Films that contain oxygen: maximum atomic spin moment and density of states near the Fermi level

Here we turn to 6 films that contain oxygen, whose maximum atomic spin moment and density of states near the Fermi level were calculated with revPBE. All calculations were made in SIESTA 5.4.2, and the table below sets out the results. A word on the structures: they were relaxed with PBEsol before the calculations reported here.

| crystal | crystal structure | film | max. spin moment of an atom (μB) | DOS within 0.2 eV of the Fermi level (states/eV per atom) |
|---|---|---|---|---|
| TiNbO4(100) | I-4m2 | 7.8 Å | 0.001 | 0.177 |
| VO2(001) | P4_2/mnm | 4.2 Å | 0.810 | 0.330 |
| NbFeO4(100) | Cmmm | 13.0 Å | 3.818 | 0.367 |
| Nb2VWO8(010) | Cmm2 | 6.8 Å | 1.799 | 0.426 |
| SrFe2O3(100) | Cmmm | 7.7 Å | 3.363 | 0.636 |
| FeCoO2(110) | P4/mmm | 6.3 Å | 3.740 | 0.908 |

The maximum atomic spin moment spans a range from 0.001 μB for TiNbO4(100) up to 3.818 μB for NbFeO4(100). A larger maximum atomic spin moment mostly goes together with a higher density of states near the Fermi level in this table, although some crystals depart from this. The tendency does not hold for NbFeO4(100) and SrFe2O3(100). Here the crystal with the larger maximum atomic spin moment, NbFeO4(100) (3.818 μB against 3.363 μB), has the lower density of states near the Fermi level: 0.367 states/eV per atom against 0.636 states/eV per atom. Taking the 3 crystals that contain iron on their own, we find a mean maximum atomic spin moment of 3.640 μB. For the remaining crystals the mean is 0.870 μB.